# Electron affinity, band gap and ionisation energy of sheets that contain tellurium

Tabulated are calculated electron affinity, band gap and ionisation energy (LDA, GPAW) for 12 sheets that contain tellurium. All crystal structures had been relaxed with r2SCAN+rVV10 prior to these calculations.

| crystal | form | electron affinity (eV) | band gap (eV) | ionisation energy (eV) |
|---|---|---|---|---|
| PbPTe3 | 2 layers | 4.403 | 0.931 | 5.33 |
| Ge2TeSe | 2 layers | 3.686 | 0.891 | 4.58 |
| W2Te3S | single layer | 3.960 | 1.102 | 5.06 |
| Sn2TeSe | single layer | 3.605 | 0.942 | 4.55 |
| GeSnSb4Te8 | single layer | 4.211 | 0.543 | 4.75 |
| Sb4Te3Se3 | single layer | 4.791 | 0.301 | 5.09 |
| GeSnBi4Te8 | single layer | 4.281 | 0.679 | 4.96 |
| WTe2 | 4 layers | 3.982 | 0.950 | 4.93 |
| SnBiSbTe4 | single layer | 4.562 | 0.646 | 5.21 |
| SnTe | 3 layers | 3.827 | 0.534 | 4.36 |
| ScInTe3 | 2 layers | 4.915 | 0.415 | 5.33 |
| WMoTe4 | 3 layers | 4.045 | 1.043 | 5.09 |

Among these crystals, ScInTe3 shows the largest electron affinity and Sn2TeSe the smallest, with 4.915 eV and 3.605 eV. A larger electron affinity tends to go with a higher ionisation energy. The trend does not hold for GeSnSb4Te8 and W2Te3S: with a larger electron affinity (4.211 eV against 3.960 eV), GeSnSb4Te8 has a lower ionisation energy (4.75 eV against 5.06 eV). Crystals that contain antimony (3 in total) average 4.521 eV in electron affinity, the others 4.078 eV.